# Calculated formation energy, volume per atom and density of crystals of space group C222

For 10 crystals of space group C222, the table shows the formation energy, volume per atom and density. These were obtained from PBEsol calculations in GPAW 26.7.0. The mean atomic mass in the table was not calculated. It is taken from the formula.

| crystal | mean atomic mass (u) | formation energy (eV/atom) | volume per atom (Å³) | density (g/cm³) |
|---|---|---|---|---|
| Hf2CoRu3Si4 | 83.1 | -0.74 | 14.7 | 9.387 |
| Ti3Al4Ni2 | 41.0 | -0.20 | 14.7 | 4.624 |
| Al8NiRhIr2 | 63.5 | -0.58 | 15.4 | 6.825 |
| Al8CuPtIr2 | 71.6 | -0.52 | 15.6 | 7.641 |
| TaNb2Ge6 | 89.2 | -0.42 | 15.8 | 9.347 |
| HfTa2Ge6 | 108.5 | -0.41 | 16.2 | 11.089 |
| TiAl8Au3 | 71.2 | -0.16 | 17.5 | 6.764 |
| Al3AsP2 | 36.3 | -0.52 | 21.3 | 2.830 |
| In8CdAu | 122.8 | -0.04 | 24.8 | 8.227 |
| AgAuBi8 | 197.7 | 0.04 | 29.0 | 11.309 |

The formation energy and the volume per atom tend to rise together. Where the formation energy is higher, the volume per atom is mostly larger too. Compare Ti3Al4Ni2 with Al3AsP2. The formation energy is higher for Ti3Al4Ni2 (-0.20 eV/atom) than for Al3AsP2 (-0.52 eV/atom). Still, the volume per atom of Ti3Al4Ni2 is smaller, at 14.7 Å³ against 21.3 Å³. The mean volume per atom is 23.8 Å³ for the 3 crystals that contain gold. It is 16.2 Å³ for the remaining crystals.